# C-axis Drude plasma energy, Poisson's ratio and product of resistivity and mean free path of crystals that contain tantalum

I ran 7 crystals that contain tantalum through the unnamed code at the PBEsol level. The table gives their c-axis Drude plasma energy, Poisson's ratio and product of resistivity and mean free path.

```
crystal           c-axis Drude plasma energy (eV)  Poisson's ratio  resistivity × mean free path (×10⁻¹⁶ Ω m²)
Ta2RuW (P4/mmm)                              4.05             0.32                                        15.9
TaPt2 (I4/mmm)                               4.32             0.38                                        13.9
TaSiGe2 (R-3m)                               5.70             0.30                                        12.3
TaW2CN2 (P-6m2)                              4.72             0.24                                        12.3
TiTaAl2 (P4/mmm)                             5.36             0.29                                         9.9
Ta2Re3 (R-3m)                                6.52             0.29                                         8.4
TaW2N3 (P-62m)                               6.54             0.28                                         7.6
```

Of all these crystals, TaPt2 has the highest Poisson's ratio and TaW2CN2 the lowest. The values are 0.38 and 0.24. If you sort by product of resistivity and mean free path, the Poisson's ratio mostly rises along with it. A larger product of resistivity and mean free path tends to mean a higher Poisson's ratio. TaW2CN2 and Ta2Re3 go against this. TaW2CN2 has the larger product of resistivity and mean free path of the two (12.3 ×10⁻¹⁶ Ω m² against 8.4 ×10⁻¹⁶ Ω m²), but its Poisson's ratio is lower: 0.24 against 0.29.